# Crystals of space group I-42m that contain sulfur: Poisson's ratio, minimum direct gap and longitudinal speed of sound

The Poisson's ratio, minimum direct gap and longitudinal speed of sound of 9 crystals of space group I-42m that contain sulfur were calculated with PBEsol in VASP, and the results are collected in the following table.

| crystal | Poisson's ratio | minimum direct gap (eV) | longitudinal speed of sound (km/s) |
|---|---|---|---|
| TiAg4S4 | 0.39 | 1.7 | 3.76 |
| RbAg2PS4 | 0.36 | 1.7 | 3.89 |
| HfBeAg2S4 | 0.43 | 1.8 | 4.05 |
| Li2CdSnS4 | 0.33 | 1.9 | 4.22 |
| BeAg2GeS4 | 0.34 | 0.6 | 4.88 |
| GaInCu2S4 | 0.33 | 0.3 | 5.13 |
| Mg2AlCuS4 | 0.35 | 2.1 | 6.12 |
| GaCu2BS4 | 0.31 | 0.7 | 6.19 |
| Be2AlCuS4 | 0.28 | 2.3 | 7.20 |

Within this set, the minimum direct gap gives no useful indication of the longitudinal speed of sound. No crystal in the table exceeds the minimum direct gap of Be2AlCuS4 (2.3 eV), and none falls below that of GaInCu2S4 (0.3 eV).